How crystals that contain phosphorus differ in density and volume per atom

Calculations with GAM in VASP give the density and volume per atom of 11 crystals that contain phosphorus, collected in the table below. The mean atomic mass is not a result of the calculations. It follows directly from the chemical formula.

| crystal | mean atomic mass (u) | density (g/cm³) | volume per atom (Å³) |
|---|---|---|---|
| SiPbP2 (I-42d) | 74 | 5.207 | 23.695 |
| MgPbP2 (I-42d) | 73 | 4.534 | 26.870 |
| Al2PN (P4/mmm) | 25 | 3.373 | 12.178 |
| Al6Sb2AsP3 (P3m1) | 48 | 3.281 | 24.174 |
| NaPN2 (I-42d) | 20 | 3.099 | 10.983 |
| Ga2PN (P4/mmm) | 46 | 5.540 | 13.820 |
| AlIn4P5 (I-4m2) | 64 | 4.263 | 24.976 |
| YP5 (P2_1/m) | 41 | 3.278 | 20.582 |
| ZnGeP2 (I-42d) | 50 | 4.049 | 20.503 |
| MgSiP2 (I-42d) | 29 | 2.297 | 20.668 |
| Mg3PN (Pm-3m) | 24 | 2.676 | 14.630 |

Where the mean atomic mass is higher, the volume per atom is mostly larger too. SiPbP2 and AlIn4P5 go against this tendency. SiPbP2 has the higher mean atomic mass (74 u against 64 u), yet its volume per atom is smaller than that of AlIn4P5: 23.695 Å³ compared with 24.976 Å³.